Below are calculated values of the lattice parameter a and density for 10 crystals with the rock-salt structure that contain arsenic, obtained with PBE in VASP 6.6.1.

```
crystal  a (Å)  density (g/cm³)
PtAs      5.24             12.5
TaAs      5.27             11.6
GaAs      5.40              6.1
AgAs      5.44              7.5
InAs      5.76              6.6
SnAs      5.81              6.6
YbAs      5.81              8.4
CeAs      5.95              6.8
AsI       6.16              5.7
CsAs      7.37              3.5
```

CsAs stands out with the largest lattice parameter a, 7.37 Å, whereas the smallest value, 5.24 Å, is found for PtAs. The lattice parameter a and the density broadly move in opposite directions: a larger lattice parameter a usually comes with a lower density. YbAs and GaAs go against this tendency: with a lattice parameter a of 5.81 Å, YbAs exceeds GaAs (5.40 Å) in this respect, yet its density, 8.4 g/cm³, is higher than that of GaAs, 6.1 g/cm³.